# Survey of maximum gap near the Fermi level and distance to the site's neighbours across chlorine-doped crystals

The following 12 chlorine-doped crystals were calculated with PBEsol. The program was VASP. The table shows their maximum gap near the Fermi level and distance to the site's neighbours.

| crystal | crystal structure | defect | max. gap near the Fermi level (eV) | mean distance to neighbours (Å) |
|---|---|---|---|---|
| AlGaO3 | R3 | Cl-doped, cell of 40 atoms | 3.3 | 2.42 |
| MgZnTe2 | P-4m2 | Cl-doped, cell of 32 atoms | 1.4 | 2.77 |
| MgCd2SeS2 | Cm | Cl-doped, −2.4% biaxial strain in the (11-20) plane, cell of 24 atoms | 0.8 | 2.67 |
| Ba3Zr2O7 | I4/mmm | Cl-doped, cell of 24 atoms | 2.9 | 2.44 |
| LiBrO4 | – | Cl-doped, sheet, cell of 24 atoms | 3.3 | 1.46 |
| Mg4Te3Se | P-4m2 | Cl-doped, cell of 32 atoms | 1.9 | 2.67 |
| SrTiO3 | P4/mmm | Cl-doped, +1.5% biaxial strain in the (001) plane, cell of 30 atoms | 1.8 | 2.35 |
| Sn2SeS3 | Imm2 | Cl-doped, cell of 24 atoms | 0.4 | 2.77 |
| SnSiO4 | P2_1 | Cl-doped, cell of 24 atoms | 2.7 | 2.23 |
| Si2N2O | Cmc2_1 | Cl-doped, cell of 30 atoms | 3.7 | 2.21 |
| In2CdSe4 | P-42m | Cl-doped, cell of 28 atoms | 0.8 | 2.70 |
| BaSnO3 | I4/mcm | Cl-doped, cell of 30 atoms | 0.5 | 2.44 |

On the whole, the distance to the site's neighbours is smaller where the maximum gap near the Fermi level is larger. This is a tendency, not a law. Not every pair follows this. Cl-doped MgZnTe2 has a maximum gap near the Fermi level of 1.4 eV, and Cl-doped BaSnO3 one of 0.5 eV. The distance to the site's neighbours of Cl-doped MgZnTe2 is larger, however, at 2.77 Å compared with 2.44 Å.